# Calculated volume per atom, lattice thermal conductivity at 300 K and lattice parameter c of crystals of space group I4_1/a that contain oxygen

Listed here are 10 crystals of space group I4_1/a that contain oxygen with their volume per atom, lattice thermal conductivity at 300 K and lattice parameter c, calculated at the r2SCAN level using the unnamed plane-wave code.

```
crystal	volume per atom (Å³)	lattice thermal conductivity at 300 K (W/(m K))	c (Å)
TiGeO4	9.5	5.5	10.32
HfGeO4	10.3	12.7	10.52
ZrGeO4	10.5	13.3	10.59
BaWO4	16.8	2.5	12.68
SrMoO4	14.6	3.6	11.98
CaMoO4	13.0	3.4	11.38
LuVO4	11.3	6.2	10.99
BaMoO4	16.8	2.6	12.76
ScVO4	10.4	5.5	10.62
SrWO4	14.7	3.1	11.93
```

Crystals with a larger lattice parameter c mostly have a lower lattice thermal conductivity at 300 K. Compared with TiGeO4, ZrGeO4 has a larger lattice parameter c, 10.59 Å against 10.32 Å. Its lattice thermal conductivity at 300 K, however, is higher: 13.3 W/(m K) for ZrGeO4 and 5.5 W/(m K) for TiGeO4. Although the lattice parameter c is almost equal for ZrGeO4 (10.59 Å) and ScVO4 (10.62 Å), the lattice thermal conductivity at 300 K is 13.3 W/(m K) for ZrGeO4 and 5.5 W/(m K) for ScVO4. Of the crystals in the table, ZrGeO4 has the highest lattice thermal conductivity at 300 K (13.3 W/(m K)) and BaWO4 the lowest (2.5 W/(m K)). Averaged over the 3 crystals that contain germanium, the lattice thermal conductivity at 300 K is 10.5 W/(m K). For the rest of the table, the mean is 3.8 W/(m K).